Point defects in crystals that contain oxygen, with calculated maximum atomic spin moment and gap between filled and empty levels

The maximum atomic spin moment and gap between filled and empty levels listed here for 6 point defects in crystals that contain oxygen are calculated values. We obtained them with r2SCAN+D3(BJ)-ATM in the unnamed plane-wave code. The structures used here are not relaxed with the same method. They were relaxed earlier with HSE06.

| crystal | crystal structure | defect | max. spin moment of an atom (μB) | gap between filled and empty levels (eV) |
|---|---|---|---|---|
| SnO2 | Pbcn | Cd-doped, cell of 24 atoms | 0.3 | 0.183 |
| Ba2LaNbO6 | C2/m | P-doped, cell of 40 atoms | 0.5 | 0.793 |
| Li7TaO6 | R3 | Zn-doped, cell of 28 atoms | 0.1 | 0.864 |
| SrZrO3 | Pnma | 4.17% P | 0.5 | 0.950 |
| BaLa2PdO5 | P4/mbm | Cl-doped, cell of 36 atoms | 0.6 | 1.036 |
| ZrO2 | Pca2_1 | V-doped, cell of 48 atoms | 0.8 | 1.186 |

As a rule, the maximum atomic spin moment is larger where the gap between filled and empty levels is larger. This is a tendency, not a strict law. Zn-doped Li7TaO6 and Cd-doped SnO2 are an example where the tendency fails: the gap between filled and empty levels of Zn-doped Li7TaO6 is larger (0.864 eV against 0.183 eV), and still its maximum atomic spin moment, 0.1 μB, is smaller than the 0.3 μB found for Cd-doped SnO2. The largest maximum atomic spin moment here is that of V-doped ZrO2, 0.8 μB, and the smallest is that of Zn-doped Li7TaO6, 0.1 μB.